For 7 crystals that contain aluminium, the densities below were calculated with PBE using VASP. Unlike the other columns, the mean atomic mass comes from the formula alone.

| crystal | structure | mean atomic mass (u) | density (g/cm³) |
|---|---|---|---|
| TaAl2W | P3m1 | 105 | 10.4 |
| AlIn2SbP2 | I4mm | 73 | 5.1 |
| AlGa2As2N | P3m1 | 55 | 4.7 |
| Sc6Al3InN10 | Amm2 | 30 | 4.6 |
| AlGa3Bi3P | Cm | 112 | 6.2 |
| Al6CoAu | P-6m2 | 52 | 5.4 |
| Al2Ga2BiAs3 | Pm | 78 | 5.0 |

The highest density belongs to TaAl2W (10.4 g/cm³), the lowest density to Sc6Al3InN10 (4.6 g/cm³). Where the density is higher, the mean atomic mass is mostly higher as well. Al6CoAu and Al2Ga2BiAs3 run against the tendency. Al6CoAu has the higher density, 5.4 g/cm³ against 5.0 g/cm³, yet the lower mean atomic mass, 52 u against 78 u. Compared with Al6CoAu, Al2Ga2BiAs3 has heavier atoms yet a lower density. The cause is its larger volume per atom, 25.95 Å³ against 15.97 Å³.